Calculations with SevenNet-0 in SevenNet provide the shear modulus, elastic constant C44 and maximum zone-centre phonon frequency without LO shift of the 8 crystals that contain scandium gathered in the table below.

| crystal | structure | shear modulus (GPa) | C44 (GPa) | max. phonon at Γ, no LO shift (cm⁻¹) |
|---|---|---|---|---|
| ScAl2InO6 | P-3m1 | 85 | 111.6 | 763 |
| Sc2AlGaO6 | P-6m2 | 86 | 110.7 | 744 |
| Y2ScAlN4 | R-3m | 84 | 98.2 | 640 |
| Sc2AlInO6 | P-6m2 | 66 | 77.5 | 776 |
| ScInO3 | R3c | 60 | 60.5 | 599 |
| YSc2AlO6 | R-3 | 76 | 55.7 | 636 |
| ScGaN2 | P3m1 | 51 | 47.8 | 610 |
| Sc2Cd3O6 | R3m | 27 | 20.4 | 527 |

A tendency can be seen between the two properties, in that a higher maximum zone-centre phonon frequency without LO shift usually comes with a higher elastic constant C44. A departure from this tendency is seen for Sc2AlInO6 and Sc2AlGaO6. Of the two, Sc2AlInO6 has the higher maximum zone-centre phonon frequency without LO shift, 776 cm⁻¹ compared with 744 cm⁻¹, whereas its elastic constant C44, 77.5 GPa, is lower than the 110.7 GPa of Sc2AlGaO6. A similar maximum zone-centre phonon frequency without LO shift does not imply a similar elastic constant C44, as Y2ScAlN4 and YSc2AlO6 show: their maximum zone-centre phonon frequencies without LO shift of 640 cm⁻¹ and 636 cm⁻¹ nearly coincide, while their elastic constants C44 are 98.2 GPa and 55.7 GPa.